This table lists 10 crystals that contain tantalum. For each one it gives the Poisson's ratio, maximum zone-centre phonon frequency without LO shift and transverse speed of sound. All values were calculated with SevenNet-0 in SevenNet 0.13.0.

| crystal | structure | Poisson's ratio | max. phonon at Γ, no LO shift (cm⁻¹) | transverse speed of sound (km/s) |
|---|---|---|---|---|
| Ta2SO4 | C2/m | 0.348 | 925 | 2.75 |
| TaZn2N3 | C2/m | 0.375 | 655 | 2.37 |
| Ti2TaNbN4 | Pmm2 | 0.338 | 602 | 3.63 |
| HfTaNbN3 | Amm2 | 0.296 | 562 | 3.39 |
| TaNbCo4 | F-43m | 0.378 | 304 | 2.23 |
| TaAlCoNi | P4mm | 0.369 | 280 | 2.23 |
| TiTaCo6 | P4/mmm | 0.363 | 231 | 2.42 |
| TaNbW2 | Pmmm | 0.418 | 189 | 1.67 |
| TaNbV4 | F-43m | 0.394 | 164 | 2.33 |
| TaNbW2 | Heusler | 0.444 | 153 | 1.38 |

The Poisson's ratio and the transverse speed of sound mostly pull in opposite directions. The crystals with the higher Poisson's ratio tend to have the lower transverse speed of sound. But look at TaNbV4 and TaAlCoNi. TaNbV4 has the higher Poisson's ratio, 0.394 against 0.369. Yet its transverse speed of sound is higher: 2.33 km/s against 2.23 km/s. The transverse speed of sound runs from 1.38 km/s for TaNbW2 (Heusler) up to 3.63 km/s for Ti2TaNbN4. There are 3 crystals here that contain nitrogen. On average their transverse speed of sound is 3.13 km/s, against 2.14 km/s for the remaining ones.